### Change in volume per atom and distance to the site's neighbours of point defects in crystals that contain indium

For 12 point defects in crystals that contain indium, the table gives the change in volume per atom and distance to the site's neighbours that PBEsol calculations in GPAW 26.7.0 yield.

| crystal | crystal structure | defect | change in volume (%) | mean distance to neighbours (Å) |
|---|---|---|---|---|
| Ga3In2Sb5 | Imm2 | 10% Ge | -2.413 | 2.479 |
| AlIn5N6 | P-4m2 | 16.7% C | 2.003 | 2.129 |
| Ga4In2Au3 | P-3m1 | 6.25% Zn | -0.349 | 2.884 |
| InAs | zinc blende | Mg-doped, cell of 32 atoms | -0.451 | 2.592 |
| GaInAs2 | P-4m2 | Cd-doped, cell of 32 atoms | 0.818 | 2.601 |
| Al3InAs4 | I4/mmm | Si-doped, cell of 32 atoms | -0.297 | 2.583 |
| InHg | R-3m | 12.5% Si, +2.4% biaxial strain in the (0001) plane | -2.904 | 2.821 |
| Ga4In2SbAs5 | P3m1 | 6.67% Si | -0.577 | 2.425 |
| In2Ag | I4/mcm | 25% Cd | 2.258 | 2.969 |
| In3AsP2 | P3m1 | 16.7% Zn | -4.246 | 2.443 |
| CaIn2Si2 | P4mm | 12.5% Mg | -1.091 | 2.970 |
| In2TeC | R3m | Bi-doped, cell of 28 atoms | -0.067 | 2.876 |

The distance to the site's neighbours ranges from 2.129 Å for AlIn5N6 with 16.7% C to 2.970 Å for CaIn2Si2 with 12.5% Mg. In this table, the distance to the site's neighbours and the change in volume per atom show no clear relation. With 2.969 Å and 2.970 Å, In2Ag with 25% Cd and CaIn2Si2 with 12.5% Mg almost match in distance to the site's neighbours, yet they reach a change in volume per atom of 2.258 % and -1.091 %.